The table below gives the volume per atom and density of states near the Fermi level of 11 crystals with the cubic Laves structure, all calculated with PBEsol in GPAW.

| crystal | volume per atom (Å³) | DOS within 0.2 eV of the Fermi level (states/eV per atom) |
|---|---|---|
| ZrV2 | 15.97 | 1.90 |
| NbRu2 | 15.13 | 1.20 |
| Li2Lu | 21.79 | 0.82 |
| NaHg2 | 25.08 | 0.36 |
| CaNi2 | 14.77 | 0.89 |
| HfV2 | 15.79 | 2.19 |
| Li2Mg | 19.75 | 0.52 |
| LuRh2 | 16.80 | 0.59 |
| TiV2 | 14.50 | 2.65 |
| YRh2 | 17.27 | 0.56 |
| ScIr2 | 16.35 | 0.64 |

Of the crystals in the table, NaHg2 has the largest volume per atom, 25.08 Å³, and TiV2 the smallest volume per atom, 14.50 Å³. The volume per atom and the density of states near the Fermi level mostly run opposite: where the volume per atom is larger, the density of states near the Fermi level tends to be lower. Not every pair follows the tendency. ZrV2 has a larger volume per atom than CaNi2 (15.97 Å³ against 14.77 Å³), yet its density of states near the Fermi level of 1.90 states/eV per atom is higher than the 0.89 states/eV per atom of CaNi2. For CaNi2 and TiV2, the volume per atom hardly differs (14.77 Å³, 14.50 Å³), while the density of states near the Fermi level does (0.89 states/eV per atom, 2.65 states/eV per atom). Along TiV2 14.50 Å³, ZrV2 15.97 Å³, HfV2 15.79 Å³, where only one element moves down a group, the volume per atom does not change in one direction.